The table below gathers 20 films that contain niobium and gives their work function and density of states near the Fermi level, all calculated with r2SCAN+SOC in the unnamed plane-wave code. All values refer to crystal structures that were relaxed beforehand with r2SCAN.

```
crystal           crystal structure    film  work function (eV)  DOS within 0.2 eV of the Fermi level (states/eV per atom)
Ta6Nb(11-20)                    R-3  12.3 Å               4.212                                                        1.4
Nb2Mo3(100)                    C2/m   6.5 Å               4.001                                                        1.1
Nb4WMo5(110)                 P4/mmm   6.8 Å               4.624                                                        1.1
TaNb4Mo5(110)                P4/mmm   6.8 Å               4.629                                                        1.1
Nb5W2(100)                   I4/mmm   6.4 Å               3.751                                                        1.1
Nb8Au(101)                   I4/mmm   6.4 Å               3.701                                                        1.0
TiNb2Mo3(101)                P4/mmm  12.0 Å               3.627                                                        1.0
NbPt8(001)                   I4/mmm   7.8 Å               5.251                                                        1.0
Nb8Ru(101)                   I4/mmm   9.2 Å               3.657                                                        1.0
MgNbPt2(110)                 P4/mmm   4.0 Å               4.336                                                        0.7
Nb2SbC(11-20)              P6_3/mmc   5.0 Å               4.067                                                        0.7
NbN(11-20)                  WC type   5.9 Å               4.071                                                        0.6
NbSi2(11-20)                 P6_422   4.0 Å               4.346                                                        0.5
NbW8(100)                    I4/mmm  19.0 Å               4.380                                                        0.5
Nb4O5(001)                 P4_2/nmc   4.8 Å               4.200                                                        0.5
NbWCN(11-20)                   P3m1   7.3 Å               4.377                                                        0.5
NbGe2(11-20)                 P6_222   8.2 Å               4.244                                                        0.5
Zr3NbC2N2(11-20)               R-3m   4.8 Å               3.069                                                        0.4
Nb3S4(0001)                  P6_3/m   5.0 Å               4.288                                                        0.4
NbWSi2C4(11-20)                P3m1   4.7 Å               4.329                                                        0.2
```

No consistent relation between the density of states near the Fermi level and the work function emerges from these values. Zr3NbC2N2(11-20) has the smallest work function in the table (3.069 eV), and NbPt8(001) the largest (5.251 eV).